The table lists the formation energy and mean nearest-neighbour distance of 8 crystals of space group Cm, calculated with SevenNet-0+D3(BJ) in SevenNet 0.13.0.

```json
[
  {"crystal": "SrCaSnPbO6", "formation energy (eV/atom)": -2.1039, "mean nearest-neighbour distance (Å)": 2.1552},
  {"crystal": "TaInBiSbO8", "formation energy (eV/atom)": -1.8761, "mean nearest-neighbour distance (Å)": 2.0158},
  {"crystal": "Mg2ZnCd2HgO6", "formation energy (eV/atom)": -1.5201, "mean nearest-neighbour distance (Å)": 2.0391},
  {"crystal": "Ti2Si2SN4O", "formation energy (eV/atom)": -1.4959, "mean nearest-neighbour distance (Å)": 1.7847},
  {"crystal": "Zn5HgSe2S4", "formation energy (eV/atom)": -0.6847, "mean nearest-neighbour distance (Å)": 2.3753},
  {"crystal": "GaInSe2", "formation energy (eV/atom)": -0.5301, "mean nearest-neighbour distance (Å)": 2.5293},
  {"crystal": "Ga3AlAs4", "formation energy (eV/atom)": -0.3432, "mean nearest-neighbour distance (Å)": 2.4564},
  {"crystal": "Bi3SbTe4Se2", "formation energy (eV/atom)": -0.2785, "mean nearest-neighbour distance (Å)": 2.9859}
]
```

On the whole, the mean nearest-neighbour distance is larger where the formation energy is higher. Compare Ti2Si2SN4O with SrCaSnPbO6. The formation energy of Ti2Si2SN4O is higher (-1.4959 eV/atom against -2.1039 eV/atom), while its mean nearest-neighbour distance is smaller (1.7847 Å against 2.1552 Å). The mean nearest-neighbour distance ranges from 1.7847 Å for Ti2Si2SN4O to 2.9859 Å for Bi3SbTe4Se2. Keep in mind that some of these crystals exist only on paper. Whether each of them can be made is not something these calculations tell us.